# Poisson's ratio and band gap of crystals that contain fluorine

The table contains 21 crystals that contain fluorine together with their Poisson's ratio and band gap, which were calculated with PBEsol in the unnamed plane-wave code.

```
crystal,structure,Poisson's ratio,band gap (eV)
Ba6NO3F2,C2/m,0.2892,0.000
ZrNbF6,Fm-3m,0.3740,0.000
CaMgBiF,P4/nmm,0.2894,0.638
HgF2,fluorite,0.4326,0.799
Sr2NF,Fd-3m,0.2450,1.442
Cs2LiGaH5F,Cm,0.2122,1.717
Ba3In2O5F2,I4/mmm,0.3300,1.828
Ba2CuO2F,R-3m,0.3765,2.240
KMnF3,cubic perovskite,0.3206,2.268
BaMnF6,Fm-3m,0.3460,2.521
KCdF3,cubic perovskite,0.3414,2.963
AgBF4,Cmcm,0.4020,3.025
KTiTlF6,P3m1,0.3424,3.763
CsSb4F13,I-4,0.3154,4.569
Ca2Cl3F,Pmn2_1,0.2533,4.644
RbKAs2F12,P-1,0.2736,5.341
Rb2KF3,C2/c,0.2803,5.758
SrGeF6,Fm-3m,0.3298,6.280
Cs2LiLaF6,Fm-3m,0.3521,6.784
NaMgF3,Pnma,0.2501,6.863
RbBF4,Cmcm,0.3296,7.590
```

The Poisson's ratio ranged from 0.2122 for Cs2LiGaH5F to 0.4326 for HgF2. No clear relation between Poisson's ratio and band gap could be seen in this table.